Here we look at 12 crystals of space group R3m. For each one, the density, formation energy, band gap and mean nearest-neighbour distance were computed with r2SCAN, using the unnamed code, and the results are collected in the table.

| crystal | density (g/cm³) | formation energy (eV/atom) | band gap (eV) | mean nearest-neighbour distance (Å) |
|---|---|---|---|---|
| WSiC2 | 8.4 | 0.2445 | 0.00 | 1.9301 |
| MoSiC2 | 5.3 | 0.2183 | 0.00 | 1.9286 |
| NbSiC2 | 4.9 | 0.0240 | 0.00 | 1.9600 |
| VSiC2 | 3.9 | -0.0387 | 0.00 | 1.9050 |
| Ga2In5N7 | 6.7 | -0.1795 | 0.17 | 2.0634 |
| B4AsP3 | 3.6 | -0.3751 | 1.24 | 1.9701 |
| In4AsP3 | 4.9 | -0.3751 | 0.68 | 2.5669 |
| Co2Ni2RuSi10 | 5.2 | -0.3814 | 0.00 | 2.2965 |
| Ga2In2AsP3 | 4.7 | -0.4102 | 0.89 | 2.4216 |
| Ga4AsP3 | 4.4 | -0.5024 | 1.65 | 2.3692 |
| SnPb4TeSe4 | 7.7 | -0.5907 | 0.53 | 3.0829 |
| Al4AsP3 | 2.7 | -0.7140 | 1.68 | 2.3805 |

Sort the rows by band gap and the formation energy mostly drops as you go, so a larger band gap usually means a lower formation energy. The trend breaks for Ga2In5N7 and Co2Ni2RuSi10: Ga2In5N7 has a larger band gap (0.17 eV, against 0.00 eV for Co2Ni2RuSi10), but the formation energy of Ga2In5N7 is higher, at -0.1795 eV/atom against -0.3814 eV/atom. The same kind of deviation appears for B4AsP3 and SnPb4TeSe4. Although B4AsP3 has the larger band gap of the two (1.24 eV versus 0.53 eV), its formation energy is higher: -0.3751 eV/atom for B4AsP3 and -0.5907 eV/atom for SnPb4TeSe4.